Point defects in crystals that contain boron: distance to the site's neighbours and change in volume per atom

Each of the 20 point defects in crystals that contain boron in the table has its distance to the site's neighbours and change in volume per atom listed, as calculated with MACE-MPA-0 in MACE.

| crystal | crystal structure | defect | mean distance to neighbours (Å) | change in volume (%) |
|---|---|---|---|---|
| GaBSb2 | R3m | 7.14% Ge | 2.34 | -2.090 |
| HfB2 | P6/mmm | 12.5% Mg | 2.51 | -0.577 |
| ScCo3B2 | P6/mmm | 8.33% C | 1.97 | -0.567 |
| InBSbN | R3m | C-doped, cell of 28 atoms | 1.52 | -0.095 |
| FeB4 | Pnnm | Mn-doped, cell of 40 atoms | 2.14 | 0.298 |
| B2PN | P3m1 | 25% Ge | 2.02 | 0.405 |
| ThNi2B2C | I4/mmm | Cu-doped, cell of 30 atoms | 2.18 | 0.514 |
| TaNbB2O8 | I-4m2 | Hf-doped, cell of 48 atoms | 2.14 | 0.823 |
| ThWB4 | Cmmm | Ta-doped, cell of 24 atoms | 2.46 | 0.853 |
| FeCo2NiB2 | Cm | Ru-doped, cell of 36 atoms | 2.51 | 1.163 |
| B4PN3 | Cm | C-doped, cell of 32 atoms | 1.64 | 1.163 |
| Th3B2C3 | P2/m | Ga-doped, cell of 32 atoms | 1.92 | 1.414 |
| V3B2 | P4/mbm | Ta-doped, cell of 30 atoms | 2.35 | 1.428 |
| V5SiB2 | I4/mcm | 5% Nb | 2.59 | 1.432 |
| YCo2B2 | I4/mmm | Pd-doped, cell of 25 atoms | 2.14 | 1.678 |
| K3Na3B2S6 | P-1 | Se-doped, cell of 28 atoms | 2.00 | 1.785 |
| BP | zinc blende | Zn-doped, cell of 54 atoms | 2.19 | 1.873 |
| MgTiB2O6 | R-3 | Zr-doped, cell of 40 atoms | 2.12 | 2.256 |
| ScBS3 | I-4m2 | Ge-doped, cell of 25 atoms | 2.34 | 3.353 |
| AlBAs2 | Cm | Hg-doped, cell of 32 atoms | 2.62 | 4.632 |

No crystal here exceeds the distance to the site's neighbours of Hg-doped AlBAs2, which is 2.62 Å, and none falls below that of C-doped InBSbN, which is 1.52 Å. In this table, the change in volume per atom and the distance to the site's neighbours are not related in any clear way. For Ga-doped Th3B2C3 and V5SiB2 with 5% Nb the change in volume per atom is almost the same, 1.414 % and 1.432 %, but the distances to the site's neighbours differ clearly, at 1.92 Å and 2.59 Å.